### Computed maximum atomic spin moment and gap between filled and empty levels in point defects in crystals that contain silicon

This table gives calculated values of the maximum atomic spin moment and gap between filled and empty levels for 11 point defects in crystals that contain silicon. The calculations used PBE+D3 as implemented in GPAW. The geometries come from an earlier relaxation with PBEsol.

```
crystal     crystal structure                                      defect  max. spin moment of an atom (μB)  gap between filled and empty levels (eV)
Si2Ge3SnN8                 Pm  Ge vacancy (site 2 of 3), cell of 27 atoms                             0.340                                      0.00
Si3N4                   I-43d                Si vacancy, cell of 27 atoms                             0.233                                      0.00
Si3GeO8                   P-4                  Ga-doped, cell of 24 atoms                             0.267                                      0.27
Al2Ga2SiO8               C2/m                Al vacancy, cell of 25 atoms                             0.396                                      0.00
SiO2                 P4_12_12                                       25% B                             0.141                                      0.00
SnSiO4                P-42_1m                                     12.5% N                             0.256                                      0.14
Na4SiO4                   P-1  Na vacancy (site 1 of 4), cell of 35 atoms                             0.085                                      0.00
Si2GeN4                P2_1/m  Si vacancy (site 1 of 2), cell of 27 atoms                             0.363                                      0.00
SiGeO4                P-42_1m                                     12.5% N                             0.286                                      0.37
Si3SnO8                    C2                  In-doped, cell of 24 atoms                             0.096                                      0.00
Si3Ge3N8                   R3            N interstitial, cell of 29 atoms                             0.164                                      0.55
```

The maximum atomic spin moment ranges from 0.085 μB for the Na vacancy in Na4SiO4 to 0.396 μB for the Al vacancy in Al2Ga2SiO8. There is no obvious connection here between the maximum atomic spin moment and the gap between filled and empty levels.